# Calculated minimum direct gaps of crystals that contain lithium

For 9 crystals that contain lithium, the table gives minimum direct gaps. The values come from SCAN calculations run in GPAW. The calculations start from structures already relaxed with PBE+D3(BJ). The column of mean atomic mass is taken from the formulas alone.

```
crystal           minimum direct gap (eV)  mean atomic mass (u)
LiLaO2 (P4/mmm)                       1.4                  44.5
LiH2N (P4_2/ncm)                      4.0                   5.7
LiH2N (Fddd)                          4.0                   5.7
LiH2N (P-42_1m)                       4.4                   5.7
LiH2N (I-4)                           4.2                   5.7
Li2As3 (C2/m)                         0.8                  47.7
LiSbO2 (P4mm)                         1.7                  40.2
LiH2N (Pccn)                          3.8                   5.7
LiAsO2 (P4mm)                         1.7                  28.5
```

At the top of the range in minimum direct gap stands LiH2N (P-42_1m) with 4.4 eV. At the bottom stands Li2As3 with 0.8 eV. On the whole, minimum direct gap runs against mean atomic mass: where the mean atomic mass is higher, the minimum direct gap tends to be smaller.